Outward shift of the neighbours and maximum shift of a host atom of point defects in crystals that contain gallium

For 10 point defects in crystals that contain gallium, the table gives the outward shift of the neighbours and maximum shift of a host atom that SevenNet-0+D3(BJ) calculations in SevenNet 0.13.0 yield.

| crystal | crystal structure | defect | mean outward shift of neighbours (Å) | max. shift of a host atom (Å) |
|---|---|---|---|---|
| GaInTeSe | P3m1 | Te vacancy (next to 3 Ga), cell of 31 atoms | -0.35 | 0.358 |
| Ga3InAs4 | P-43m | Ga vacancy, cell of 31 atoms | -0.31 | 0.322 |
| Sc2Al3GaN6 | Cm | N vacancy (next to 1 Al, 1 Ga and 2 Sc), cell of 35 atoms | -0.09 | 0.260 |
| BaGaGeH | Cm | H vacancy, +4.5% biaxial strain in the (11-20) plane, cell of 31 atoms | -0.06 | 0.085 |
| Al2GaInN4 | Cm | N vacancy (site 8 of 8), cell of 31 atoms | -0.05 | 0.286 |
| Ga3InSe2S2 | P3m1 | S-on-Se antisite (site 1 of 2), cell of 32 atoms | -0.03 | 0.036 |
| Ga2In2Se3S | P3m1 | Se-on-S antisite, +1% biaxial strain in the (0001) plane, cell of 32 atoms | 0.05 | 0.049 |
| GaInS3 | R32 | In-on-Ga antisite, cell of 30 atoms | 0.11 | 0.161 |
| GaInAsP | R3m | In-on-As antisite, cell of 28 atoms | 0.12 | 0.151 |
| Ga4InCu3O8 | Pmm2 | Ga vacancy (site 1 of 2), cell of 31 atoms | 0.14 | 3.158 |

Of all entries, the Ga vacancy in Ga4InCu3O8 has the largest outward shift of the neighbours, at 0.14 Å, and the Te vacancy in GaInTeSe the smallest outward shift of the neighbours, at -0.35 Å. The maximum shift of a host atom does not follow the outward shift of the neighbours in any clear way here.